## Films that contain phosphorus: band gap, surface energy and work function

For 17 films that contain phosphorus, the band gap, surface energy and work function were calculated with PBEsol using VASP 6.6.1. The results are given below.

| crystal | crystal structure | film | band gap (eV) | surface energy (J/m²) | work function (eV) |
|---|---|---|---|---|---|
| Ru2P(010) | Pnma | 3.8 Å | 0.000 | 2.4 | 4.9 |
| TaNb3As2P2(010) | Cm | 6.8 Å | 0.000 | 2.7 | 4.7 |
| TaNbP2(11-20) | P-6m2 | 4.9 Å | 0.000 | 2.6 | 4.5 |
| In2SbP(11-20) | R-3m | 5.9 Å | 0.000 | 0.6 | 4.2 |
| TaP(110) | I4_1md | 5.9 Å | 0.000 | 2.6 | 3.9 |
| NiSi2P3(100) | Imm2 | 3.5 Å | 0.000 | 0.9 | 5.2 |
| ZrRuP(10-10) | P-62m | 16.7 Å | 0.000 | 2.6 | 3.6 |
| NbP(110) | I4_1md | 4.7 Å | 0.000 | 2.3 | 4.7 |
| AlGaBP3(010) | Imm2 | 5.4 Å | 0.000 | 1.1 | 5.3 |
| AgP2(001) | P2_1/c | 3.6 Å | 0.000 | 0.8 | 5.1 |
| TaNbP4(010) | Cm | 9.7 Å | 0.000 | 2.1 | 4.5 |
| SnP3(10-11) | R-3m | 10.9 Å | 0.000 | 0.4 | 4.4 |
| Al2PN(11-20) | R-3m | 6.3 Å | 0.000 | 0.5 | 4.4 |
| Li2AgP(0001) | P6_3/mmc | 11.4 Å | 0.000 | 0.5 | 1.9 |
| Ta2AsP(11-20) | P-6m2 | 6.6 Å | 0.000 | 2.5 | 4.5 |
| GaAlP2(001) | Pmmn | 7.2 Å | 0.000 | 0.6 | 5.1 |
| Co2P(001) | Pnma | 13.1 Å | 0.000 | 2.3 | 4.9 |

Sorting by the work function does not bring the surface energy into any recognizable order. Of the crystals listed, TaNb3As2P2(010) has the highest surface energy (2.7 J/m²) and SnP3(10-11) the lowest surface energy (0.4 J/m²).